## Calculated outward shift of the neighbours and defect formation energy of point defects in crystals that contain oxygen

The table below lists the outward shift of the neighbours and defect formation energy of 12 point defects in crystals that contain oxygen. All values were calculated with PET-OMat-S in UPET.

| crystal | crystal structure | defect | mean outward shift of neighbours (Å) | defect formation energy (eV) |
|---|---|---|---|---|
| NaTi2O4 | spinel | Ti vacancy, cell of 27 atoms | 0.282 | 2.9 |
| NaTiO2 | R-3m | Ti vacancy, cell of 27 atoms | 0.198 | 1.0 |
| MgO | wurtzite | Mg vacancy, cell of 35 atoms | 0.195 | 8.4 |
| HfO2 | – | O vacancy, sheet, cell of 35 atoms | 0.086 | 1.4 |
| La2O3 | P-3m1 | O vacancy (4-fold site), cell of 29 atoms | 0.064 | 0.8 |
| BaTiO3 | Cmm2 | Ba vacancy, +2.4% biaxial strain in the (110) plane, cell of 29 atoms | 0.047 | 8.1 |
| AlSi2O6 | C222 | Al vacancy, cell of 35 atoms | 0.046 | 13.3 |
| Ba3ZrSn2O9 | P4/mmm | Zr-on-Sn antisite, cell of 30 atoms | 0.009 | -5.7 |
| MgZn5O6 | Cm | Mg-on-Zn antisite (site 5 of 5), cell of 24 atoms | -0.016 | -2.4 |
| YTaO4 | P2/c | Ta-on-Y antisite, cell of 24 atoms | -0.050 | 5.5 |
| IrO2 | rutile | O vacancy, cell of 23 atoms | -0.128 | 2.2 |
| HfTiO4 | Pmc2_1 | Hf vacancy, cell of 23 atoms | -0.292 | 15.1 |

At the two ends of the range in outward shift of the neighbours are the Ti vacancy in NaTi2O4, with 0.282 Å, and the Hf vacancy in HfTiO4, with -0.292 Å. The defect formation energy does not follow the outward shift of the neighbours in any obvious way here. All defects are treated as neutral. Their energies are given for atoms exchanged with the pure elements.